### Results for crystals of space group P6_222: density, lattice parameter a and formation energy

The table gives density, lattice parameter a and formation energy of 6 crystals of space group P6_222. These are calculated values, obtained with revTPSS in VASP. The calculations do not give the mean atomic mass. The formula fixes it.

| crystal | density (g/cm³) | mean atomic mass (u) | a (Å) | formation energy (eV/atom) |
|---|---|---|---|---|
| TiO2 | 2.188 | 26.6 | 5.7613 | -2.90 |
| GeO2 | 3.549 | 34.9 | 5.3517 | -1.59 |
| Al2W | 8.744 | 79.3 | 4.8158 | 0.01 |
| WSi2 | 10.055 | 80.0 | 4.5631 | -0.44 |
| WAs2 | 11.681 | 111.2 | 4.6921 | 0.29 |
| WGe2 | 12.258 | 109.7 | 4.7746 | -0.03 |

The trend is negative. Crystals whose mean atomic mass is higher usually show a smaller lattice parameter a. Compare WAs2 and WSi2. Mean atomic mass: 111.2 u and 80.0 u. Lattice parameter a: 4.6921 Å and 4.5631 Å. So WAs2 has the higher mean atomic mass but the larger lattice parameter a. The lattice parameter a ranges from 4.5631 Å for WSi2 to 5.7613 Å for TiO2.